We calculated the volume per atom, density and formation energy of 14 crystals of space group C2/m that contain tin. The method was r2SCAN, and the program was VASP. The mean atomic mass needs no calculation. The formula fixes it.

| crystal | volume per atom (Å³) | density (g/cm³) | mean atomic mass (u) | formation energy (eV/atom) |
|---|---|---|---|---|
| SnBiSbTe4 | 32.6 | 7.0 | 137.12 | -0.0550 |
| Sn6Te5Se | 31.5 | 6.3 | 119.10 | -0.2801 |
| Sn3Te2Se | 30.6 | 6.2 | 115.05 | -0.3014 |
| Ge4Sn3Te7 | 29.0 | 6.3 | 109.99 | -0.1024 |
| Ge3SnTe4 | 28.0 | 6.3 | 105.88 | -0.0570 |
| ZrWSn2Se4S4 | 25.3 | 5.2 | 79.72 | -0.7117 |
| Ge4Sn | 25.1 | 5.4 | 81.85 | 0.0342 |
| GeSn4PbS6 | 24.7 | 5.3 | 78.92 | -0.3968 |
| Mg3SnPb2Se6 | 24.7 | 6.1 | 89.99 | -0.9741 |
| TiSn3Se4S4 | 24.5 | 4.8 | 70.68 | -0.6377 |
| ZrPt2SnS8 | 21.9 | 5.4 | 71.38 | -0.7400 |
| Pt2WSnS8 | 21.7 | 6.1 | 79.10 | -0.4151 |
| TiMo2SnS8 | 20.6 | 4.1 | 51.25 | -0.7822 |
| Mg2Zn2SiSnO8 | 10.8 | 5.0 | 32.44 | -2.2992 |

The volume per atom ranges from 10.8 Å³ for Mg2Zn2SiSnO8 to 32.6 Å³ for SnBiSbTe4. As a rule, the volume per atom is larger where the mean atomic mass is higher. The rule does not always hold. Compare Mg3SnPb2Se6 and ZrWSn2Se4S4: mean atomic mass 89.99 u and 79.72 u, volume per atom 24.7 Å³ and 25.3 Å³. Here the crystal with the higher mean atomic mass has the smaller volume per atom, against the trend.